# Computed distance to the site's neighbours, density of states near the Fermi level, change in volume per atom and substitution energy across palladium-doped crystals

Here are calculated values for 8 palladium-doped crystals, covering distance to the site's neighbours, density of states near the Fermi level, change in volume per atom and substitution energy, obtained with PBEsol using the unnamed plane-wave code.

```
crystal     crystal structure                      defect  mean distance to neighbours (Å)  DOS within 0.4 eV of the Fermi level (states/eV per atom)  change in volume (%)  substitution energy (eV)
Al4CoCu2Ir               Cmm2  Pd-doped, cell of 32 atoms                            2.670                                                       0.11                   0.8                     -1.08
Al6NiPt3                 P3m1  Pd-doped, cell of 30 atoms                            2.683                                                       0.22                  -0.1                      0.50
Al2Ni3Cu3               P-4m2  Pd-doped, cell of 32 atoms                            2.568                                                       0.38                   1.4                     -0.24
CoMo3B3                  Cmcm  Pd-doped, cell of 42 atoms                            2.144                                                       0.45                   1.3                      1.34
LaInCu2               Heusler  Pd-doped, cell of 32 atoms                            2.958                                                       0.46                   0.5                     -0.73
IrO2                 P4_2/mnm  Pd-doped, cell of 24 atoms                            2.023                                                       0.52                   0.4                      1.27
RuO2                 P4_2/mnm  Pd-doped, cell of 24 atoms                            2.041                                                       0.58                   0.7                      1.55
SrNi2Ge              P6_3/mmc  Pd-doped, cell of 32 atoms                            2.526                                                       0.61                   1.0                     -0.34
```

There is a general tendency for the substitution energy to be lower where the distance to the site's neighbours is larger, with some exceptions. This does not hold for Pd-doped Al6NiPt3 and Pd-doped SrNi2Ge: the distance to the site's neighbours of Pd-doped Al6NiPt3 is larger (2.683 Å compared with 2.526 Å), but its substitution energy is higher, 0.50 eV against -0.34 eV.